The table holds calculated electron affinity, minimum direct gap and ionisation energy. It covers 12 films with (100) faces. The calculations used HSE06@PBE in GPAW 26.7.0. Before these calculations, the structures were relaxed with PBE.

```
crystal              crystal structure                    film  electron affinity (eV)  minimum direct gap (eV)  ionisation energy (eV)
GaAlAs2(100)                     P-4m2                   6.1 Å                   4.650                    1.351                    5.57
Sr3Cd3Ge3Te8S4(100)                  –  13 Å, S at the surface                   4.384                    1.338                    5.72
AlIn2N3(100)                    Cmc2_1                  15.4 Å                   4.249                    1.778                    5.98
Al2InP3(100)                    Cmc2_1                  17.9 Å                   3.663                    2.785                    6.06
Al3AsP2(100)                    Pmn2_1                   3.9 Å                   3.416                    3.132                    6.35
SiO2(100)                            –  13 Å, O at the surface                   3.406                    6.533                    9.94
GaAlN2(100)                     Pmn2_1                   9.5 Å                   3.175                    3.592                    6.77
HfSiO4(100)                      I-4m2                   3.7 Å                   3.130                    5.813                    8.64
Si3Pb2C5(100)                       C2                  11.2 Å                   2.963                    1.490                    4.35
HfO2(100)                       Pca2_1                  10.5 Å                   2.346                    5.951                    8.30
YTaO4(100)                       I-4m2                   4.0 Å                   2.208                    6.416                    8.23
NaLiC2(100)                       Imm2                   8.1 Å                   0.755                    4.844                    5.58
```

GaAlAs2(100) has the largest electron affinity in the table, 4.650 eV. NaLiC2(100) has the smallest electron affinity, 0.755 eV. The minimum direct gap and the electron affinity tend to move in opposite directions. A larger minimum direct gap usually comes with a smaller electron affinity. Not every pair fits. For SiO2(100) the minimum direct gap is 6.533 eV and the electron affinity is 3.406 eV. For NaLiC2(100) they are 4.844 eV and 0.755 eV. The electron affinity of SiO2(100) is larger, although its minimum direct gap is larger. Of the crystals listed, 5 contain aluminium. Mean electron affinity: 3.831 eV. Mean for the remainder: 2.742 eV.